Crystals of space group Cm and their density and Young's modulus

The density and Young's modulus were calculated for 9 crystals of space group Cm. The method is PET-OMat-S. The program is UPET.

| crystal | density (g/cm³) | Young's modulus (GPa) |
|---|---|---|
| TaWMo3 | 13.3 | 271.9 |
| Zr2Hf4CN5 | 11.3 | 360.1 |
| ZrHfMo2N4 | 9.9 | 381.4 |
| W2MoSi5Ge | 9.0 | 362.8 |
| TaNb2AsP2 | 8.4 | 259.0 |
| Cd5HgTe5S | 5.7 | 35.1 |
| GaIn7Sb7As | 5.4 | 49.4 |
| Mg3Cd4Te6Se | 4.7 | 34.6 |
| Y2AlGaP4 | 3.2 | 31.4 |

Crystals with a higher density mostly have a higher Young's modulus. Compare TaWMo3 and ZrHfMo2N4. TaWMo3 has a higher density, 13.3 g/cm³ against 9.9 g/cm³. Yet its Young's modulus is lower, 271.9 GPa against 381.4 GPa. The mean density is 10.7 g/cm³ for the crystals that contain molybdenum. There are 3 of them. The mean for all other crystals is 6.5 g/cm³.